The table covers 6 point defects in crystals that contain antimony. Their distance to the site's neighbours, density of states near the Fermi level and change in volume per atom were not measured but calculated, using PBE as implemented in the unnamed code.

```
crystal,crystal structure,defect,mean distance to neighbours (Å),DOS within 0.4 eV of the Fermi level (states/eV per atom),change in volume (%)
Ga2In2Sb3As,R3m,"Pb-doped, cell of 32 atoms",2.9331,0.12,1.30
Ga2BiSb,R3m,14.3% Te,2.8028,0.13,0.56
GaInSbP,P3m1,"Si-doped, +2% biaxial strain in the (0001) plane, cell of 36 atoms",2.5710,0.17,0.56
InSb,Cmcm,"Cd-doped, cell of 24 atoms",3.1578,0.40,-0.28
In6Sb2As3P,P3m1,16.7% Hg,2.9461,0.50,-0.84
La5Sb3,P6_3/mcm,"Y-doped, cell of 32 atoms",3.3386,1.04,-0.80
```

Pb-doped Ga2In2Sb3As came out with the largest change in volume per atom (1.30 %), while In6Sb2As3P with 16.7% Hg had the smallest (-0.84 %). A larger change in volume per atom tended to go with a lower density of states near the Fermi level in this table. Not every pair followed it. Y-doped La5Sb3 had a larger change in volume per atom than In6Sb2As3P with 16.7% Hg (-0.80 % against -0.84 %), but a density of states near the Fermi level of 1.04 states/eV per atom, which was higher than the 0.50 states/eV per atom of In6Sb2As3P with 16.7% Hg. Averaged over the 3 crystals that contain gallium, the change in volume per atom was 0.81 %. For the remaining crystals the mean was -0.64 %.